Below are 15 crystals of space group R3m, each with its formation energy, minimum direct gap, volume per atom and density as calculated with PBE in VASP 6.6.1.

| crystal | formation energy (eV/atom) | minimum direct gap (eV) | volume per atom (Å³) | density (g/cm³) |
|---|---|---|---|---|
| Li2HN | -0.428 | 2.582 | 8.4 | 1.43 |
| CaTiO3 | -3.113 | 3.099 | 11.9 | 3.78 |
| GaCuPCl | -0.426 | 1.323 | 21.0 | 3.95 |
| Ca2Zn2CdO5 | -1.834 | 0.991 | 15.5 | 4.32 |
| Zn5TeSeS3 | -0.668 | 0.228 | 22.6 | 4.62 |
| Mg2Cd3Te4Se | -0.659 | 0.605 | 34.1 | 4.75 |
| Zn5Pb2SeS6 | -0.613 | 1.095 | 24.2 | 4.97 |
| Y3Sc2Al2N7 | -1.474 | 0.939 | 12.0 | 5.02 |
| SrZrO3 | -3.277 | 3.834 | 14.6 | 5.15 |
| Ge3SnSe3S | -0.259 | 0.412 | 24.0 | 5.23 |
| Cd4Te3Se | -0.487 | 0.287 | 34.6 | 5.47 |
| BaCdSO | -1.442 | 1.774 | 22.6 | 5.47 |
| CaHfO2F2 | -3.580 | 4.539 | 12.5 | 6.39 |
| ScBiO3 | -2.341 | 3.430 | 15.1 | 6.62 |
| RbLiTa2O6 | -2.600 | 2.716 | 13.2 | 6.93 |

CaHfO2F2 marks the lower end of the formation energy values with -3.580 eV/atom, and Ge3SnSe3S the upper end with -0.259 eV/atom. The table shows a tendency for the minimum direct gap to decrease as the formation energy increases. Counter to this tendency, the minimum direct gap of Li2HN (2.582 eV) is larger than that of Y3Sc2Al2N7 (0.939 eV), even though the formation energy of Li2HN is higher (-0.428 eV/atom vs -1.474 eV/atom).